We ran SevenNet-0 calculations in SevenNet 0.13.0 on 15 crystals that contain barium, and the table shows the resulting density, maximum zone-centre phonon frequency without LO shift, minimum optical phonon frequency and volume per atom.

\begin{tabular}{lrrrrr}
\hline
crystal & structure & density (g/cm³) & max. phonon at Γ, no LO shift (cm⁻¹) & min. optical phonon at Γ (cm⁻¹) & volume per atom (Å³) \\
\hline
BaHfGa2O6 & I-42m & 7.7 & 654.42 & -224.55 & 11.95 \\
BaAl2SnO6 & I-42m & 5.9 & 662.43 & -188.51 & 11.41 \\
BaMnAsP & I4/mmm & 5.5 & 312.34 & -168.94 & 22.54 \\
Ba3Ti2SnO9 & P-3m1 & 6.3 & 714.72 & -106.45 & 13.63 \\
BaCaRu2O6 & Amm2 & 6.1 & 594.24 & -66.75 & 12.88 \\
BaNaZr2O6 & P4/mmm & 4.8 & 686.19 & -62.67 & 15.12 \\
BaHfAl6Ni4 & P6/mmm & 6.1 & 477.09 & -47.55 & 16.29 \\
BaLiBi & P-62m & 5.5 & 196.50 & 27.63 & 35.39 \\
BaSrAl8 & Cmmm & 3.2 & 295.23 & 35.53 & 23.12 \\
BaHf2SnO6 & Pmm2 & 8.0 & 652.81 & 47.59 & 14.76 \\
BaMnIrAs2 & I-4m2 & 8.1 & 207.30 & 55.20 & 21.88 \\
BaPdS2 & Imma & 5.5 & 279.34 & 56.31 & 23.20 \\
BaSn2 & CdI2 type & 5.6 & 132.79 & 57.61 & 36.78 \\
BaZrO2F2 & R3m & 5.4 & 686.54 & 61.75 & 15.20 \\
BaLaCu2O6 & P4/mmm & 6.8 & 424.59 & 76.27 & 12.17 \\
\hline
\end{tabular}

There is a general tendency for the volume per atom to be smaller in crystals whose maximum zone-centre phonon frequency without LO shift is higher, with some exceptions. The tendency does not hold for BaZrO2F2 and BaLaCu2O6. Although the maximum zone-centre phonon frequency without LO shift of BaZrO2F2 is higher (686.54 cm⁻¹ against 424.59 cm⁻¹), its volume per atom is larger than that of BaLaCu2O6 (15.20 Å³ against 12.17 Å³). Ba3Ti2SnO9 and BaHfGa2O6 also go against the tendency. The maximum zone-centre phonon frequency without LO shift of Ba3Ti2SnO9 is higher at 714.72 cm⁻¹, compared with 654.42 cm⁻¹ for BaHfGa2O6, but its volume per atom is larger, 13.63 Å³ against 11.95 Å³. Of all the crystals in the table, BaSn2 has the largest volume per atom at 36.78 Å³, while BaAl2SnO6 has the smallest at 11.41 Å³.

A negative number in the frequency column stands for an imaginary phonon frequency, so a structure that shows one is not stable in this form.